For each of 17 crystals that contain cadmium, the minimum optical phonon frequency, maximum zone-centre phonon frequency without LO shift and mean nearest-neighbour distance were calculated using PET-OMat-S as implemented in UPET, and the results are collected in the following table.

```
crystal      structure  min. optical phonon at Γ (cm⁻¹)  max. phonon at Γ, no LO shift (cm⁻¹)  mean nearest-neighbour distance (Å)
Mg2ZnCdO4         R-3m                             85.3                                   596                                 2.18
MgCd             Fd-3m                             85.0                                   208                                 3.05
YCdPt             I4mm                             80.6                                   195                                 2.95
MgCd3Co2O6        P31m                             75.3                                   527                                 2.04
Ca3Cd            Fm-3m                             55.2                                   174                                 3.51
CdSnP2            P3m1                             48.7                                   309                                 2.54
Cd4Pd3            C2/m                             36.8                                   183                                 2.76
Zn5CdSe2S4        P3m1                             32.3                                   323                                 2.39
MgCd2HgS4         P3m1                             25.7                                   341                                 2.54
Mg7CdTe2S6        P3m1                             21.8                                   381                                 2.51
CdPbSeS             Cm                             17.8                                   280                                 2.67
Cd3PbTe2Se2        R3m                            −37.5                                   131                                 2.97
CdPb4Se5        I4/mmm                            −52.2                                   162                                 2.94
Cd2BiCl           R-3m                            −52.8                                    92                                 3.07
Zn5CdP4          P-42m                            −58.7                                   352                                 2.48
CdNi4Ge          P-6m2                            −67.2                                   286                                 2.44
Cd3SnTe2S2      P4/mmm                           −113.2                                   179                                 2.88
```

There is a general tendency for the maximum zone-centre phonon frequency without LO shift to decrease as the mean nearest-neighbour distance increases. MgCd and CdPb4Se5 provide a counterexample. The mean nearest-neighbour distance of MgCd is larger (3.05 Å against 2.94 Å), but the maximum zone-centre phonon frequency without LO shift of MgCd is higher (208 cm⁻¹ against 162 cm⁻¹). The mean maximum zone-centre phonon frequency without LO shift is 411 cm⁻¹ for the 5 crystals that contain magnesium and 222 cm⁻¹ for those that do not. The table follows the usual convention of reporting imaginary phonon frequencies as negative values. A structure with such a frequency is not stable in this form.